Maximum zone-centre phonon frequency without LO shift and minimum optical phonon frequency of crystals of space group I4/mmm

The values in the table were obtained from PET-OMat-S calculations in UPET 0.3.1 and cover the maximum zone-centre phonon frequency without LO shift and minimum optical phonon frequency of 9 crystals of space group I4/mmm. No calculation was needed for the mean atomic mass, which followed from the formula.

```
crystal     mean atomic mass (u)  max. phonon at Γ, no LO shift (cm⁻¹)  min. optical phonon at Γ (cm⁻¹)
NbW8                      173.74                                   247                           119.65
Sn3TeSe2                  106.95                                   102                           -52.32
Cu2Ir                     106.44                                   237                           129.37
K5Sr2Bi3                   99.77                                   121                            26.70
CeRu2Si2                   79.69                                   382                           106.52
KCu2Se2                    64.83                                   185                            58.28
CaFe2As2                   60.32                                   309                           149.46
Mg2CdSn2S5                 55.87                                   299                            38.77
Li2SiN2                    14.00                                  1236                           228.46
```

Across the table, the minimum optical phonon frequency was generally higher for crystals whose maximum zone-centre phonon frequency without LO shift was higher. The tendency did not hold for CeRu2Si2 and Cu2Ir. Although the maximum zone-centre phonon frequency without LO shift of CeRu2Si2 was higher (382 cm⁻¹, compared with 237 cm⁻¹), its minimum optical phonon frequency came out lower (106.52 cm⁻¹, compared with 129.37 cm⁻¹).

The phonon frequencies were tabulated with imaginary modes given a negative sign. Where one appeared, we concluded that the structure was not stable as it stood.